**Calculated volume per atom, density and formation energy of crystals that contain thorium**

This page collects volume per atom, density and formation energy for 11 crystals that contain thorium. All values come from LDA calculations in the unnamed plane-wave code.

<table>
<tr><th>crystal</th><th>volume per atom (Å³)</th><th>density (g/cm³)</th><th>formation energy (eV/atom)</th></tr>
<tr><td>ThPdSn (half-Heusler)</td><td>24.7</td><td>10.3</td><td>-0.896</td></tr>
<tr><td>ThCd2 (P6/mmm)</td><td>23.6</td><td>10.7</td><td>-0.216</td></tr>
<tr><td>ThAu2 (P6/mmm)</td><td>21.5</td><td>16.1</td><td>-0.752</td></tr>
<tr><td>ThPt3 (Cu3Au type)</td><td>17.9</td><td>18.9</td><td>-1.067</td></tr>
<tr><td>ThNi2 (P6/mmm)</td><td>17.1</td><td>11.3</td><td>-0.410</td></tr>
<tr><td>ThRh3 (Cu3Au type)</td><td>16.5</td><td>13.6</td><td>-0.687</td></tr>
<tr><td>Th2ZnN3 (Immm)</td><td>14.3</td><td>11.1</td><td>-1.469</td></tr>
<tr><td>Th2FeN3 (Immm)</td><td>13.4</td><td>11.6</td><td>-1.633</td></tr>
<tr><td>Th2CoN3 (Immm)</td><td>13.4</td><td>11.6</td><td>-1.591</td></tr>
<tr><td>ThSiO4 (I4_1/amd)</td><td>13.1</td><td>6.9</td><td>-3.704</td></tr>
<tr><td>ThHfSi2O8 (I-4m2)</td><td>11.8</td><td>7.0</td><td>-3.564</td></tr>
</table>

Crystals with a larger volume per atom mostly have a higher formation energy as well. The tendency does not hold for ThPdSn and ThNi2. With 24.7 Å³ against 17.1 Å³, ThPdSn has the larger volume per atom, yet its formation energy (-0.896 eV/atom) is lower than that of ThNi2 (-0.410 eV/atom).